# Computed refractive index and longitudinal speed of sound for a set of crystals that contain lutetium

We report the refractive index and longitudinal speed of sound of 16 crystals that contain lutetium. Every value results from a calculation with PBEsol in VASP 6.6.1.

| crystal | long-wavelength refractive index | longitudinal speed of sound (km/s) |
|---|---|---|
| LuScP2O8 (I-4m2) | 1.9 | 7.1 |
| LuYAl2O6 (R3) | 2.0 | 6.9 |
| LuScAl2O6 (P-3m1) | 2.0 | 7.6 |
| LuAlGa2O6 (R3) | 2.0 | 6.6 |
| LuYV2O8 (I-4m2) | 2.1 | 6.3 |
| LuYO3 (P3m1) | 2.1 | 5.3 |
| LuYO3 (P-3m1) | 2.1 | 5.3 |
| Lu2O3 (P-3m1) | 2.2 | 4.7 |
| LuScO3 (P3m1) | 2.2 | 5.4 |
| LuTaO4 (Pc) | 2.2 | 5.1 |
| Lu2Zr2O7 (Fd-3m) | 2.2 | 6.3 |
| LuTaO4 (Cmmm) | 2.3 | 5.9 |
| Lu2InSbO6 (R3) | 2.3 | 5.0 |
| CsLuS2 (R-3m) | 2.3 | 3.9 |
| Na3LuY2S6 (C2/m) | 2.3 | 4.9 |
| KLuTe2 (R-3m) | 2.7 | 3.1 |

The refractive index and the longitudinal speed of sound run in opposite directions: where the refractive index is higher, the longitudinal speed of sound is usually lower. LuTaO4 (Cmmm) and Lu2O3 illustrate a departure: the refractive index is 2.3 for LuTaO4 (Cmmm) and 2.2 for Lu2O3, but the longitudinal speed of sound of LuTaO4 (Cmmm) (5.9 km/s) is higher than that of Lu2O3 (4.7 km/s). The table spans longitudinal speed of sound values between 3.1 km/s, for KLuTe2, and 7.6 km/s, for LuScAl2O6. The 13 crystals that contain oxygen have a mean longitudinal speed of sound of 6.0 km/s, and the remaining ones a mean longitudinal speed of sound of 4.0 km/s.